Table of computed minimum direct gaps for crystals with the wurtzite structure

Below we give the minimum direct gaps for 17 crystals with the wurtzite structure, as calculated with HSE06 in PySCF. Before computing these values, we optimize the structures with PBEsol. Unlike the other columns, the mean atomic mass is not a calculated result. It follows from the formula alone.

```json
[
  {"crystal": "SiC", "mean atomic mass (u)": 20.05, "minimum direct gap (eV)": 5.160},
  {"crystal": "LiCl", "mean atomic mass (u)": 21.20, "minimum direct gap (eV)": 7.194},
  {"crystal": "GaN", "mean atomic mass (u)": 41.87, "minimum direct gap (eV)": 3.038},
  {"crystal": "BAs", "mean atomic mass (u)": 42.87, "minimum direct gap (eV)": 3.088},
  {"crystal": "CuCl", "mean atomic mass (u)": 49.50, "minimum direct gap (eV)": 1.645},
  {"crystal": "AlAs", "mean atomic mass (u)": 50.95, "minimum direct gap (eV)": 2.507},
  {"crystal": "LiI", "mean atomic mass (u)": 66.92, "minimum direct gap (eV)": 5.151},
  {"crystal": "CdS", "mean atomic mass (u)": 72.23, "minimum direct gap (eV)": 1.958},
  {"crystal": "SiSn", "mean atomic mass (u)": 73.40, "minimum direct gap (eV)": 0.788},
  {"crystal": "SnS", "mean atomic mass (u)": 75.38, "minimum direct gap (eV)": 1.232},
  {"crystal": "GeSe", "mean atomic mass (u)": 75.80, "minimum direct gap (eV)": 1.389},
  {"crystal": "CdSe", "mean atomic mass (u)": 95.69, "minimum direct gap (eV)": 1.310},
  {"crystal": "GaSb", "mean atomic mass (u)": 95.74, "minimum direct gap (eV)": 0.631},
  {"crystal": "ZnTe", "mean atomic mass (u)": 96.49, "minimum direct gap (eV)": 2.041},
  {"crystal": "HgS", "mean atomic mass (u)": 116.33, "minimum direct gap (eV)": 0.153},
  {"crystal": "AgI", "mean atomic mass (u)": 117.39, "minimum direct gap (eV)": 1.964},
  {"crystal": "AuI", "mean atomic mass (u)": 161.94, "minimum direct gap (eV)": 0.266}
]
```

The table spans minimum direct gap values between 0.153 eV, for HgS, and 7.194 eV, for LiCl. The minimum direct gap and the mean atomic mass run in opposite directions: where the minimum direct gap is larger, the mean atomic mass is usually lower. The trend does not hold for AgI and SiSn. Although the minimum direct gap of AgI is larger (1.964 eV against 0.788 eV), its mean atomic mass is higher (117.39 u against 73.40 u).